The table below lists the mean nearest-neighbour distance, band gap and formation energy of 8 crystals of space group I-42m, calculated with PBEsol in GPAW.

\begin{tabular}{lrrr}
\hline
crystal & mean nearest-neighbour distance (Å) & band gap (eV) & formation energy (eV/atom) \\
\hline
Tl2NiPbTe4 & 2.7341 & 0.00 & -0.0815 \\
In4GeSb2Se & 2.6812 & 0.00 & -0.1261 \\
Cu3SbS4 & 2.2925 & 0.00 & -0.2675 \\
ZnCu2PbSe4 & 2.4374 & 0.00 & -0.2956 \\
MgZn3Te4 & 2.6445 & 1.42 & -0.4947 \\
TiZnCu2Se4 & 2.3985 & 0.41 & -0.5510 \\
HfZnCu2Se4 & 2.4233 & 0.94 & -0.5735 \\
ZrZnCu2Se4 & 2.4249 & 0.77 & -0.5911 \\
\hline
\end{tabular}

- The band gap rises steadily along the series TiZnCu2Se4 0.41 eV, ZrZnCu2Se4 0.77 eV, HfZnCu2Se4 0.94 eV, in which one element descends its group of the periodic table.
- On the whole, the band gap tends to be smaller where the formation energy is higher.
- Compare MgZn3Te4 and ZrZnCu2Se4: the formation energy is higher for MgZn3Te4 (-0.4947 eV/atom, against -0.5911 eV/atom), but the band gap is larger (1.42 eV, against 0.77 eV).
- The 5 crystals that contain zinc have a mean band gap of 0.71 eV, the others one of 0.00 eV.